## Calculated volume per atom, elastic constant C12, elastic constant C33 and elastic constant C13 for crystals of three elements

For 11 crystals of three elements, the volume per atom, elastic constant C12, elastic constant C33 and elastic constant C13 were calculated with PET-OMAD-S in UPET, and the results are collected below.

| crystal | volume per atom (Å³) | C12 (GPa) | C33 (GPa) | C13 (GPa) |
|---|---|---|---|---|
| Na2HgCl3 (P-3m1) | 23.6 | 19 | 40.4 | 24.7 |
| MgTlCl3 (P6_3/mmc) | 24.8 | 16 | 55.4 | 7.3 |
| KCu4S3 (P4/mmm) | 16.8 | 28 | 62.4 | 39.3 |
| InAgSe2 (R-3m) | 21.7 | 50 | 90.0 | 55.0 |
| Al3InSb4 (R3m) | 30.4 | 31 | 95.1 | 25.6 |
| HfSiGe2 (P-4m2) | 24.0 | 38 | 131.2 | 75.5 |
| InB3P4 (I-42m) | 14.3 | 82 | 210.6 | 87.9 |
| AlIn3N4 (P3m1) | 14.2 | 106 | 263.1 | 94.9 |
| Ti3V2N5 (R-3m) | 8.9 | 158 | 411.0 | 201.6 |
| NiPtRu2 (P-6m2) | 13.1 | 230 | 468.9 | 184.1 |
| ZrHf2C3 (I4/mmm) | 12.4 | 168 | 504.3 | 83.1 |

The volume per atom and the elastic constant C13 largely run against each other: a larger volume per atom usually comes with a lower elastic constant C13. Not every pair fits, however. Compared with KCu4S3, HfSiGe2 has the larger volume per atom, 24.0 Å³ against 16.8 Å³, and still its elastic constant C13 of 75.5 GPa is higher than the 39.3 GPa of KCu4S3. AlIn3N4 and ZrHf2C3 also go against the tendency. With 14.2 Å³ for AlIn3N4 and 12.4 Å³ for ZrHf2C3, AlIn3N4 has the larger volume per atom, and yet its elastic constant C13 of 94.9 GPa is higher than that of ZrHf2C3 at 83.1 GPa. Among these crystals, Ti3V2N5 has the smallest volume per atom, 8.9 Å³, and Al3InSb4 the largest, 30.4 Å³.